The following table gives calculated surface energy and mean nearest-neighbour distance for 8 films that contain scandium. The calculations used MACE-MPA-0 as implemented in MACE 0.3.16.

```
crystal          crystal structure    film  surface energy (J/m²)  mean nearest-neighbour distance (Å)
ScAsO4(110)               I4_1/amd   4.8 Å                  0.698                               1.7889
Sc2HfGeO7(010)                  Cm  13.2 Å                  1.115                               1.8933
ScZnAlO4(11-20)                R3m   6.4 Å                  1.065                               1.9005
ScGaO3(001)                   Pnma   7.5 Å                  1.395                               1.9808
Sc2TaNbO8(010)                Cmmm   3.5 Å                  0.893                               2.0239
ScN(001)                 rock salt  15.8 Å                  1.392                               2.2119
LaScSi(100)                 I4/mmm   4.3 Å                  0.881                               2.7879
YScSb(100)                  P4/nmm   6.4 Å                  1.010                               3.0353
```

In these crystals, the surface energy and the mean nearest-neighbour distance do not appear to be related in any clear way. Of all entries, the highest surface energy belongs to ScGaO3(001) (1.395 J/m²) and the lowest surface energy to ScAsO4(110) (0.698 J/m²). The surface energy hardly distinguishes Sc2TaNbO8(010) from LaScSi(100), at 0.893 J/m² and 0.881 J/m², whereas the mean nearest-neighbour distance differs clearly: 2.0239 Å against 2.7879 Å.